Crystals of three elements, volume per atom, minimum optical phonon frequency and maximum zone-centre phonon frequency without LO shift

Table of volume per atom, minimum optical phonon frequency and maximum zone-centre phonon frequency without LO shift for 7 crystals of three elements. The calculations were done in the unnamed plane-wave code with PBEsol.

```
crystal          volume per atom (Å³)  min. optical phonon at Γ (cm⁻¹)  max. phonon at Γ, no LO shift (cm⁻¹)
SnPbSe2 (R-3m)                 27.335                               41                                   142
CdSn4S5 (I4)                   23.039                               11                                   215
In3Ni2Ag (Cmmm)                18.368                               64                                   236
GaSb3P4 (Cm)                   21.286                               64                                   302
MgBe2P2 (P-3m1)                14.070                              161                                   526
K2GeF6 (P-3m1)                 14.263                               67                                   583
GaAgO2 (P3m1)                  11.481                              -43                                   600
```

Sorting by minimum optical phonon frequency leaves the volume per atom column without any clear trend. The minimum optical phonon frequency of MgBe2P2 is highest in the table at 161 cm⁻¹, while that of GaAgO2 is lowest at -43 cm⁻¹. If a frequency in this table is negative, read it as imaginary. An imaginary frequency means the structure, in this form, is not stable.